### Calculated formation energy, minimum direct gap and mean nearest-neighbour distance for crystals of space group Cmm2

The rows hold 8 crystals of space group Cmm2. Their formation energy, minimum direct gap and mean nearest-neighbour distance are calculated values, obtained with PBEsol in Quantum ESPRESSO 7.5. The mean atomic mass was not computed. It is read off the chemical formula. Some of these crystals exist only on paper. Calculations of this kind do not show which ones can be made.

```json
[
  {"crystal": "WMoO6", "formation energy (eV/atom)": -2.089, "mean atomic mass (u)": 46.97, "minimum direct gap (eV)": 1.07, "mean nearest-neighbour distance (Å)": 1.7802},
  {"crystal": "Mg3CdTe2S2", "formation energy (eV/atom)": -0.922, "mean atomic mass (u)": 63.08, "minimum direct gap (eV)": 1.36, "mean nearest-neighbour distance (Å)": 2.5635},
  {"crystal": "TiSiSn2O8", "formation energy (eV/atom)": -2.294, "mean atomic mass (u)": 36.78, "minimum direct gap (eV)": 2.03, "mean nearest-neighbour distance (Å)": 1.8847},
  {"crystal": "TaCu3Se2S2", "formation energy (eV/atom)": -0.558, "mean atomic mass (u)": 74.21, "minimum direct gap (eV)": 2.08, "mean nearest-neighbour distance (Å)": 2.3409},
  {"crystal": "Ba2SrTi3O9", "formation energy (eV/atom)": -3.240, "mean atomic mass (u)": 43.32, "minimum direct gap (eV)": 2.13, "mean nearest-neighbour distance (Å)": 2.0799},
  {"crystal": "Hf2TiSiO8", "formation energy (eV/atom)": -3.204, "mean atomic mass (u)": 46.74, "minimum direct gap (eV)": 2.16, "mean nearest-neighbour distance (Å)": 1.8919},
  {"crystal": "Zr2TiSiO8", "formation energy (eV/atom)": -3.132, "mean atomic mass (u)": 32.20, "minimum direct gap (eV)": 2.19, "mean nearest-neighbour distance (Å)": 1.8933},
  {"crystal": "Zr2SiGeO8", "formation energy (eV/atom)": -2.756, "mean atomic mass (u)": 34.26, "minimum direct gap (eV)": 2.54, "mean nearest-neighbour distance (Å)": 1.8739}
]
```

Sort the rows by minimum direct gap, and the mean atomic mass mostly falls. TaCu3Se2S2 and WMoO6 go against this. TaCu3Se2S2 has the larger minimum direct gap (2.08 eV against 1.07 eV) but the higher mean atomic mass (74.21 u against 46.97 u). Of the crystals, 4 contain silicon. Their mean minimum direct gap is 2.23 eV, against 1.66 eV for the others. No crystal in the table exceeds Zr2SiGeO8 in minimum direct gap, at 2.54 eV. None falls below WMoO6, at 1.07 eV.